## Computed values for single layers: minimum direct gap and mean nearest-neighbour distance

Below, the minimum direct gap and mean nearest-neighbour distance of 10 single layers are shown. These values were obtained from PBEsol calculations in VASP.

| crystal | minimum direct gap (eV) | mean nearest-neighbour distance (Å) |
|---|---|---|
| CdGeSe2 | 0.302 | 2.5792 |
| InBiTe3 | 0.445 | 2.8539 |
| HfPtSe4 | 0.649 | 2.5541 |
| Ga2Te2Se | 0.664 | 2.6631 |
| Bi2As2Te5Se | 0.962 | 2.8038 |
| Sc2Bi2Te5Se | 1.089 | 2.8617 |
| AlGa2Sb3S9 | 1.133 | 2.4985 |
| AlGaIn4Te6 | 1.629 | 2.6948 |
| AgI | 2.050 | 2.8555 |
| HgCl2 | 2.520 | 2.6771 |

For these crystals, the minimum direct gap cannot be told from the mean nearest-neighbour distance. No clear relation is found. Of all entries, the minimum direct gap of HgCl2 is largest (2.520 eV). That of CdGeSe2 is smallest (0.302 eV).